**Band gap and lattice parameter c in a set of crystals of space group Pca2_1**

Using VASP 6.6.1 with PBE, the band gap and lattice parameter c of 7 crystals of space group Pca2_1 were calculated, and they are listed in the following table.

| crystal | band gap (eV) | c (Å) |
|---|---|---|
| TiNbO4 | 0.0 | 5.63 |
| GaInP2 | 1.0 | 6.62 |
| Al2SbAs | 1.2 | 6.93 |
| GaAlN2 | 2.8 | 5.14 |
| ZrO2 | 3.8 | 5.13 |
| HfO2 | 4.3 | 5.08 |
| LiSiNO | 5.3 | 4.79 |

Crystals with a larger lattice parameter c mostly have a smaller band gap. The tendency does not hold for Al2SbAs and TiNbO4. Although the lattice parameter c of Al2SbAs is larger (6.93 Å against 5.63 Å), its band gap is larger (1.2 eV against 0.0 eV). For the 4 crystals that contain oxygen, the mean band gap comes to 3.3 eV. The remaining crystals have a mean of 1.7 eV.